The following table gives calculated change in volume per atom and distance to the site's neighbours for 12 point defects in crystals that contain oxygen. The calculations used PET-OMat-S and were carried out in UPET.

\begin{tabular}{lrrrr}
\hline
crystal & crystal structure & defect & change in volume (\%) & mean distance to neighbours (Å) \\
\hline
HfSiO4 & I4\_1/amd & 25\% Re & 4.894 & 1.877 \\
MgSiO3 & C2/c & Sb-doped, cell of 60 atoms & 1.379 & 1.931 \\
TiO2 & I4\_1/amd & Ga-doped, cell of 30 atoms & 0.372 & 1.993 \\
MgZnO2 & R3m & Ni-doped, cell of 32 atoms & -0.172 & 1.995 \\
TaCrO4 & Cmmm & Nb-doped, cell of 24 atoms & 0.237 & 2.018 \\
ZrO2 & Pca2\_1 & 12.5\% Nb & -0.919 & 2.120 \\
YAlGaInO6 & R3 & Mg-doped, cell of 40 atoms & -1.007 & 2.177 \\
Ta2O5 & Pmmn & 6.25\% Lu & 0.926 & 2.177 \\
Hf3GeO8 & P-43m & 8.33\% Zr & 0.199 & 2.235 \\
SrSnO3 & Imma & 4.17\% S & 3.156 & 2.398 \\
GaAgO2 & Pna2\_1 & Se-doped, cell of 32 atoms & 3.681 & 2.413 \\
KTaO3 & cubic perovskite & 12.5\% Pb & 0.490 & 2.823 \\
\hline
\end{tabular}

The change in volume per atom spans a range from −1.007 % for Mg-doped YAlGaInO6 up to 4.894 % for HfSiO4 with 25% Re. The distance to the site's neighbours and the change in volume per atom of these crystals do not follow each other in any clear way.